**The band gaps of crystals that contain oxygen**

For 16 crystals that contain oxygen, the table gives the band gaps as calculated with HSEsol in VASP 6.6.1. The geometries come from an earlier relaxation with PBE. The mean atomic mass comes from the formula, not from the calculations.

```
crystal	structure	band gap (eV)	mean atomic mass (u)
SiO2	P4_12_12	7.289	20.0
MgSiO3	R3c	6.942	20.1
Sc3AlO6	R3	6.116	25.8
YH3O3	P6_3/m	5.345	20.0
HfTi3O8	P3m1	4.902	37.5
SiGeO4	P2_1/c	4.642	27.5
MgO	Pm-3n	4.348	20.2
La2WO6	R-3	4.273	62.0
ZrGe3O8	C222	3.950	36.4
In2SiGeO7	Cm	3.894	40.2
TiO2	P2_1/c	3.816	26.6
TiO2	Pbca	3.806	26.6
VBi2SbO8	I-4	3.504	59.9
Sc2HfGeO7	Cmc2_1	3.336	41.2
BaSrTi2O6	Fm-3m	3.031	41.7
TaVO5	Pm	1.706	44.6
```

- Where the band gap is larger, the mean atomic mass is mostly lower.
- The tendency does not hold for La2WO6 and TiO2 (Pbca): the band gap of La2WO6 is larger (4.273 eV against 3.806 eV), but its mean atomic mass, 62.0 u, is higher than that of TiO2 (Pbca), 26.6 u.
- The band gap ranges from 1.706 eV for TaVO5 to 7.289 eV for SiO2.
- MgO and La2WO6 have nearly the same band gap, 4.348 eV and 4.273 eV, but clearly different values of mean atomic mass, 20.2 u and 62.0 u.